# Band gaps computed for a set of crystals that contain chlorine

This table holds the band gaps for 18 crystals that contain chlorine. None of it is measured: the numbers were computed with G0W0@PBE, using ABINIT 10.8.3. Before these calculations, all structures had been relaxed with PBE+D3(BJ). Unlike the other columns, the mean atomic mass is simply worked out from the formula.

\begin{tabular}{lrr}
\hline
crystal & band gap (eV) & mean atomic mass (u) \\
\hline
Ti2BrN2Cl (Pmm2) & 1.483 & 39.85 \\
AuBiCl4 (Cmmm) & 1.801 & 91.29 \\
ZrPCl (P3m1) & 2.347 & 52.55 \\
InAuCl4 (C2/m) & 2.416 & 75.60 \\
Na2CuBr2Cl (P3m1) & 3.042 & 50.80 \\
AlAuCl4 (C2/m) & 3.221 & 60.96 \\
Li2CuBr2Cl (P3m1) & 3.541 & 45.45 \\
BiClO (P4/nmm) & 3.598 & 86.81 \\
TiCdCl2O2 (Pmm2) & 4.168 & 43.86 \\
CaTiCl2O2 (Pmm2) & 4.254 & 31.81 \\
TiZnCl2O2 (Pmm2) & 4.475 & 36.02 \\
CdCl2 (P4\_2/nmc) & 4.668 & 61.10 \\
MgCl2 (fluorite) & 5.547 & 31.74 \\
ZnCl2 (P4\_2/nmc) & 6.119 & 45.43 \\
SrHCl (P4/nmm) & 6.142 & 41.36 \\
Ca2H2BrCl (P4mm) & 6.302 & 32.92 \\
MgCl2 (Cmcm) & 6.396 & 31.74 \\
MgCl2 (Pmma) & 7.054 & 31.74 \\
\hline
\end{tabular}

There is a rough trend in the table: a larger band gap mostly comes with a lower mean atomic mass. For CdCl2 and Ti2BrN2Cl the rule breaks down. The band gap is 4.668 eV for CdCl2 and 1.483 eV for Ti2BrN2Cl, while the mean atomic mass is 61.10 u for CdCl2 and 39.85 u for Ti2BrN2Cl, so the mean atomic mass of CdCl2 is higher. Averaged over the 3 crystals that contain magnesium, the band gap is 6.332 eV, compared with 3.838 eV for the remaining ones. The band gap barely differs between Li2CuBr2Cl (3.541 eV) and BiClO (3.598 eV). The mean atomic mass does: 45.45 u against 86.81 u.